**Shear modulus, transverse speed of sound and formation energy of crystals of space group C2 from calculation**

Calculations with SevenNet-l3i5 in SevenNet supplied the shear modulus, transverse speed of sound and formation energy shown here for 12 crystals of space group C2.

```
crystal,shear modulus (GPa),transverse speed of sound (km/s),formation energy (eV/atom)
Cd2Si2Sb3As,13.9,1.657,0.0328
SiGe2Sn3N8,58.9,3.203,0.0122
Si2Te3S,9.9,1.576,-0.1818
MgZnHg2Se4,15.3,1.600,-0.5697
TaNbCN,139.2,3.568,-0.6127
ZrHfN2,122.4,3.441,-1.7620
TiGe4SnO12,43.7,3.158,-1.8342
Si2GeSnO8,22.3,2.640,-2.1120
Sc4SeS2O3,32.8,2.970,-2.4588
ScAlSi2O7,72.7,4.637,-2.9894
YScTa2O8,59.1,2.866,-3.1806
LuYSi2O7,62.1,3.525,-3.2511
```

Crystals with a higher shear modulus mostly have a higher transverse speed of sound as well, though not without exceptions. YScTa2O8 and TiGe4SnO12 run against this tendency: YScTa2O8 has the higher shear modulus of the two (59.1 GPa against 43.7 GPa), yet its transverse speed of sound is lower (2.866 km/s against 3.158 km/s). Splitting the table, the 3 crystals that contain nitrogen average 106.8 GPa in shear modulus, while the others average 36.9 GPa.